# Crystals that contain gallium: formation energy, elastic constant C12 and shear modulus

Calculated formation energy, elastic constant C12 and shear modulus are given for 9 crystals that contain gallium, using MACE-MPA-0+D3(BJ) as implemented in MACE.

```
crystal	formation energy (eV/atom)	C12 (GPa)	shear modulus (GPa)
GaInSb2 (P3m1)	-0.066	39	21.41
GaTlTeSe (R3m)	-0.252	23	14.85
GaN (wurtzite)	-0.637	112	100.28
Ga8Se5S3 (P3m1)	-0.641	31	21.92
Li4GaIn3Se8 (R3m)	-0.827	32	13.67
ScAlGa2N4 (P-42m)	-1.061	144	77.82
Zn2GaIn3O8 (R-3m)	-1.769	108	60.07
AlGaAg2O4 (R-3m)	-1.771	88	60.94
Lu2GaInO6 (R3)	-2.894	150	67.76
```

A higher shear modulus mostly goes with a higher elastic constant C12, though not in every case. An exception is GaN, whose shear modulus of 100.28 GPa exceeds that of Lu2GaInO6 (67.76 GPa), yet whose elastic constant C12 (112 GPa) is lower than that of Lu2GaInO6 (150 GPa).